Collected here are the Drude plasma energy, product of resistivity and mean free path and density of states near the Fermi level of 10 crystals that contain titanium. None of the values is taken from experiment, since each was obtained in a PBEsol calculation with the unnamed plane-wave code.

```
crystal	Drude plasma energy (eV)	resistivity × mean free path (×10⁻¹⁶ Ω m²)	DOS within 0.2 eV of the Fermi level (states/eV per atom)
Ti3W (P4/mmm)	5.80	5.31	1.756
TiCuRu2 (P4/mmm)	5.14	7.09	1.095
TiTaC2 (P-6m2)	4.91	12.97	0.287
TiWC2 (P-4m2)	4.85	10.97	0.445
TiAlRhIr (P4mm)	4.31	10.25	0.790
TiCoIr2 (P4mm)	4.17	9.62	1.070
TiTaSi4 (Amm2)	4.15	13.69	0.434
LiTiS2 (P-3m1)	3.90	14.17	0.484
Ti2Cu (I4/mmm)	3.62	15.29	0.599
Ti3Ga (Cu3Au type)	3.51	12.02	0.935
```

As a rule, though not without exceptions, the crystals with a larger product of resistivity and mean free path are those with a lower density of states near the Fermi level. Not all crystals follow the trend, as Ti2Cu and TiTaC2 show. The product of resistivity and mean free path is larger for Ti2Cu (15.29 ×10⁻¹⁶ Ω m² versus 12.97 ×10⁻¹⁶ Ω m²), but the density of states near the Fermi level of Ti2Cu, 0.599 states/eV per atom, is higher than that of TiTaC2, 0.287 states/eV per atom. Of all the crystals listed, Ti2Cu shows the largest product of resistivity and mean free path (15.29 ×10⁻¹⁶ Ω m²) and Ti3W the smallest (5.31 ×10⁻¹⁶ Ω m²).